### Crystals of space group P4/mmm and their computed density of states near the Fermi level and formation energy

We computed density of states near the Fermi level and formation energy with r2SCAN in VASP 6.6.1 for 10 crystals of space group P4/mmm, and the table gives the results.

```
crystal,DOS within 0.2 eV of the Fermi level (states/eV per atom),formation energy (eV/atom)
Sr2FeBiO6,0.102,-2.07
Ti3GeSnC3,0.228,0.06
Al4CuPt,0.336,-0.38
Al5Ni2PtRu2,0.394,-0.78
NbZnAu6,0.430,-0.02
NiRuGe2,0.458,-0.06
Ta2Al5Ag,0.535,-0.11
TaRh6W,0.572,-0.44
Ta5CoMo4,0.646,-0.15
TiCo2Ir,0.947,-0.35
```

At one end of the formation energy range we find Ti3GeSnC3 with 0.06 eV/atom, and at the other end Sr2FeBiO6 with −2.07 eV/atom. There is no obvious pattern linking the density of states near the Fermi level to the formation energy in these results.